### Computed minimum direct gaps for crystals that contain magnesium

The minimum direct gaps given here for 7 crystals that contain magnesium are results of LDA calculations run in ABINIT 10.8.3. The geometries used here come from an earlier relaxation with PBE. Unlike the other columns, the mean atomic mass is not calculated but taken from the formula.

| crystal | structure | mean atomic mass (u) | minimum direct gap (eV) |
|---|---|---|---|
| Mg3SnO4 | Cmmm | 32 | 1.329 |
| Ca3MgF8 | Cmmm | 25 | 6.225 |
| Mg3GeO4 | Cmmm | 26 | 2.277 |
| Mg3HgO4 | Cmmm | 42 | 1.000 |
| MgGeO3 | C2/c | 29 | 2.554 |
| Mg2ZnO3 | P-3m1 | 27 | 2.988 |
| Mg2SiSnO6 | R3 | 29 | 3.379 |

The mean atomic mass tends to fall as the minimum direct gap rises across the table. Mg2SiSnO6 has a larger minimum direct gap than Mg3GeO4, 3.379 eV against 2.277 eV. Its mean atomic mass is nevertheless higher, 29 u against 26 u. The largest minimum direct gap in the table belongs to Ca3MgF8, at 6.225 eV, and the smallest to Mg3HgO4, at 1.000 eV.